## Crystals that contain lead: maximum zone-centre phonon frequency without LO shift, volume per atom and minimum optical phonon frequency

This table gives maximum zone-centre phonon frequency without LO shift, volume per atom and minimum optical phonon frequency for 8 crystals that contain lead, all values calculated with PET-MAD-S 1.6 in UPET.

```
crystal	max. phonon at Γ, no LO shift (cm⁻¹)	volume per atom (Å³)	min. optical phonon at Γ (cm⁻¹)
CaZrGa2Pb2 (Amm2)	202	24.7	37.1
Ca2AgPb (Amm2)	179	28.9	66.6
ZnPbS2 (Pmmn)	288	21.5	-153.2
CdSn2Pb2Te5 (P4mm)	134	32.0	-41.6
VHgPb3P4 (P-43m)	373	27.3	40.7
Zr3Ge2PbC2 (Cmm2)	763	21.9	36.2
NbInPb2O6 (P4/mmm)	760	13.8	-223.7
CdPbAs2 (P-4m2)	198	29.9	36.6
```

A higher maximum zone-centre phonon frequency without LO shift tends to go with a smaller volume per atom. VHgPb3P4 departs from this: its maximum zone-centre phonon frequency without LO shift is higher than that of CaZrGa2Pb2 (373 cm⁻¹ against 202 cm⁻¹), yet its volume per atom is larger (27.3 Å³ against 24.7 Å³).

The maximum zone-centre phonon frequency without LO shift of Zr3Ge2PbC2 (763 cm⁻¹) is close to that of NbInPb2O6 (760 cm⁻¹), while the volume per atom is 21.9 Å³ and 13.8 Å³ respectively. Of the crystals listed, Zr3Ge2PbC2 has the highest maximum zone-centre phonon frequency without LO shift (763 cm⁻¹) and CdSn2Pb2Te5 the lowest maximum zone-centre phonon frequency without LO shift (134 cm⁻¹). The table reports imaginary phonon frequencies with a negative sign. A structure with such a frequency is not stable in the form considered.